**Computed band gap and effective electron mass for selected crystals that contain oxygen**

The values in the table were not taken from experiment but calculated with PW91 in GPAW: they gave the band gap and effective electron mass of 7 crystals that contain oxygen. Before these calculations, the crystal structures had been relaxed with PBE. Unlike the other columns, the mean atomic mass was not calculated but taken from the chemical formula.

| crystal | band gap (eV) | electron mass (mₑ) | mean atomic mass (u) |
|---|---|---|---|
| Li2TaSbO6 (R3) | 2.974 | 0.69 | 41 |
| BaSr2MgSn2O8 (P-3m1) | 2.210 | 0.36 | 50 |
| Ga3InO6 (R3) | 1.869 | 0.19 | 42 |
| ZrSnPb2O6 (Fm-3m) | 2.467 | 0.29 | 72 |
| Zr2TiSiO8 (I-4m2) | 3.514 | 1.62 | 32 |
| TiSiO4 (F-43m) | 3.865 | 3.77 | 23 |
| Li2Pt4BiAsO8 (P4mm) | 0.509 | 0.41 | 75 |

As a rule, though not without exceptions, the crystals with the larger band gap were those with the lower mean atomic mass. One exception was ZrSnPb2O6. Its band gap of 2.467 eV was larger than the 1.869 eV of Ga3InO6, but its mean atomic mass of 72 u was higher than the 42 u of Ga3InO6. The band gap was largest for TiSiO4 and smallest for Li2Pt4BiAsO8, with values of 3.865 eV and 0.509 eV.

Calculations with PW91 usually give band gaps that are smaller than those found by measurement.